# Calculated minimum optical phonon frequency and volume per atom of crystals of space group P6_3/mmc

The table below lists the minimum optical phonon frequency and volume per atom of 8 crystals of space group P6_3/mmc. All values were calculated with PBEsol in the unnamed code.

\begin{tabular}{lrr}
\hline
crystal & min. optical phonon at Γ (cm⁻¹) & volume per atom (Å³) \\
\hline
CsCdBr3 & 20 & 33.7 \\
Mg3Sn & 80 & 22.1 \\
LiSiPb & 40 & 20.7 \\
BaNiS3 & 31 & 20.5 \\
Zr2RuSi & 64 & 18.3 \\
HfAg3 & 18 & 17.9 \\
Ti3Al & 143 & 16.1 \\
AlBiO3 & 54 & 12.8 \\
\hline
\end{tabular}

No crystal here exceeds CsCdBr3 in volume per atom, which reaches 33.7 Å³, and none falls below AlBiO3, which comes to 12.8 Å³. For this set of crystals, knowing the volume per atom says little about the minimum optical phonon frequency.